### Formation energy, mean nearest-neighbour distance and density in a set of crystals that contain arsenic

The following table contains calculated values: the formation energy, mean nearest-neighbour distance and density of 11 crystals that contain arsenic, obtained with PET-OMat-S in UPET 0.3.1.

| crystal | structure | formation energy (eV/atom) | mean nearest-neighbour distance (Å) | density (g/cm³) |
|---|---|---|---|---|
| AlGaInAs3 | Cm | -0.339 | 2.512 | 4.737 |
| Cs3As2I9 | P-3m1 | -0.947 | 3.123 | 4.347 |
| Ga2In3As4P | R3m | -0.250 | 2.543 | 5.064 |
| Al2AsP | Pm | -0.547 | 2.414 | 2.995 |
| Ga4As2PN | Cm | -0.251 | 2.209 | 5.027 |
| AlIn5As6 | Cm | -0.264 | 2.610 | 5.094 |
| MgIrAs2 | R3m | 0.002 | 2.425 | 6.358 |
| Ga4InAs2P3 | R3m | -0.333 | 2.420 | 4.571 |
| In4AsPN2 | Pm | 0.097 | 2.311 | 5.679 |
| AlIn2SbAs2 | Imm2 | -0.218 | 2.635 | 4.925 |
| Cu3AsS4 | Pmn2_1 | -0.211 | 2.283 | 4.396 |

The formation energy ranges from -0.947 eV/atom for Cs3As2I9 to 0.097 eV/atom for In4AsPN2. On the whole, the crystals with the higher formation energy are also those with the higher density. Compare Cu3AsS4 with AlIn5As6. The formation energy is higher for Cu3AsS4 (-0.211 eV/atom, against -0.264 eV/atom), while the density of Cu3AsS4 is lower (4.396 g/cm³, against 5.094 g/cm³).